### Calculated density of states near the Fermi level and degree of spin polarisation near the Fermi level of crystals of four elements

The density of states near the Fermi level and degree of spin polarisation near the Fermi level of 10 crystals of four elements were obtained from PBE+D3(BJ) calculations run in VASP 6.6.1, and the results are tabulated here.

| crystal | structure | DOS within 0.2 eV of the Fermi level (states/eV per atom) | degree of spin polarisation (%) |
|---|---|---|---|
| VSbP2Cl2 | P-6m2 | 0.52 | 4 |
| VBi2SbI2 | P-6m2 | 0.84 | 6 |
| VBiAs2Cl2 | Pm | 0.52 | 22 |
| TiVSe2S2 | P2/m | 0.57 | 26 |
| VPtTe2Se2 | Cm | 0.47 | 37 |
| VMoTe2Se2 | P3m1 | 0.28 | 40 |
| VMoTeS3 | P3m1 | 0.42 | 47 |
| ZrVSe3S | P3m1 | 0.35 | 56 |
| ZrHfVTe6 | Cm | 0.58 | 57 |
| Zr2VSe4S2 | C2/m | 0.53 | 78 |

In this set of crystals, the density of states near the Fermi level gave no clear indication of the degree of spin polarisation near the Fermi level. Of the crystals in the table, 3 contain zirconium. Their degree of spin polarisation near the Fermi level averaged 64 %, whereas the others averaged 26 %.